Using VASP with r2SCAN, we calculated the minimum direct gaps of 11 crystals that contain magnesium. The results are tabulated here. Prior to these calculations, the geometries were relaxed using rev-vdW-DF2. Mean atomic masses follow directly from the chemical formulae and were not computed.

```
crystal,minimum direct gap (eV),mean atomic mass (u)
MgSnSeS (P-6m2),0.810,63.51
Mg2CdSn5O8 (Pm),1.260,55.16
MgSnO2 (Amm2),1.668,43.75
MgSn3O4 (P4mm),2.071,55.55
Mg2GeSnO4 (Cm),2.126,37.99
MgGe2Sn3O6 (P4mm),2.180,51.81
MgSnO2 (Imma),2.312,43.75
MgSnO2 (Cm),2.382,43.75
MgPb3O4 (I4mm),2.589,88.74
SrMgI4 (R-3m),2.631,103.25
Mg3GeO4 (Cm),2.960,26.19
```

Across the set, minimum direct gap spans 0.810 eV (MgSnSeS) to 2.960 eV (Mg3GeO4). The tabulated values show no consistent link between minimum direct gap and mean atomic mass. The 8 crystals that contain tin have a mean minimum direct gap of 1.851 eV, the others 2.727 eV. Calculations of this kind do not show whether all of these crystals can be made, and some exist only on paper.